Crystals that contain vanadium: volume per atom, Fermi velocity and formation energy

Here we look at 8 crystals that contain vanadium. For each one, optB88-vdW calculations in VASP 6.6.1 gave the volume per atom, Fermi velocity and formation energy shown in the table.

```
crystal  structure  volume per atom (Å³)  mean Fermi velocity (×10⁵ m/s)  formation energy (eV/atom)
VW3           Cmmm                  15.5                            6.10                       -0.06
TaVW2         Pmmm                  15.9                            4.96                       -0.06
NbVC2        P-6m2                  12.1                            4.17                       -0.42
VMoN2        P-6m2                   9.4                            3.99                       -0.96
V2CN         P-6m2                  10.4                            3.89                       -0.84
VRu      CsCl type                  13.5                            2.96                       -0.21
VFe      CsCl type                  11.8                            2.77                       -0.17
VAlMo         I4mm                  14.9                            2.73                       -0.21
```

As a rule, the higher the formation energy, the larger the volume per atom, though not without exceptions. Not every pair follows this. For VFe and VRu the formation energy is -0.17 eV/atom and -0.21 eV/atom, and the volume per atom is 11.8 Å³ and 13.5 Å³, so VFe has the higher formation energy but the smaller volume per atom.